Results for crystals of three elements: mean nearest-neighbour distance and density

The following table holds calculated mean nearest-neighbour distance and density for 13 crystals of three elements. The calculations used vdW-DF-cx and were run in SIESTA. The mean atomic mass is not a result of the calculations but follows directly from the formula.

```
crystal   structure  mean atomic mass (u)  mean nearest-neighbour distance (Å)  density (g/cm³)
InB2N3         Fmm2                  29.7                               1.5727             4.57
ZnSiN2       Pna2_1                  30.4                               1.8243             4.84
In2Ge2O7       C2/m                  44.3                               1.8454             5.54
VMoC           P2/m                  53.0                               2.0540             7.61
InAgO2         R-3m                  63.7                               2.1162             7.02
TaIN           P3m1                 107.3                               2.3677             9.32
MgGeP2        I-42d                  39.7                               2.4156             2.89
Mo2SeS3        P3m1                  61.2                               2.4362             5.56
Hf2TiS6       P-3m1                  66.4                               2.5040             5.34
Ru4Ge3Sn         R3                  92.6                               2.5122            10.12
TiNbSi2        Cmmm                  49.2                               2.5794             5.39
YIO          P4/nmm                  77.3                               2.6087             5.53
InAuPd2     Heusler                 131.2                               2.7877            13.06
```

A larger mean nearest-neighbour distance is, for the most part, accompanied by a higher mean atomic mass. The tendency does not hold for TiNbSi2 and TaIN. Although TiNbSi2 has a larger mean nearest-neighbour distance (2.5794 Å, compared with 2.3677 Å), its mean atomic mass is lower: 49.2 u against 107.3 u. Likewise, MgGeP2 has the larger mean nearest-neighbour distance when compared with VMoC (2.4156 Å against 2.0540 Å), but the mean atomic mass of MgGeP2, 39.7 u, is lower than that of VMoC, 53.0 u. No crystal here exceeds InAuPd2 in mean nearest-neighbour distance, and none falls below InB2N3.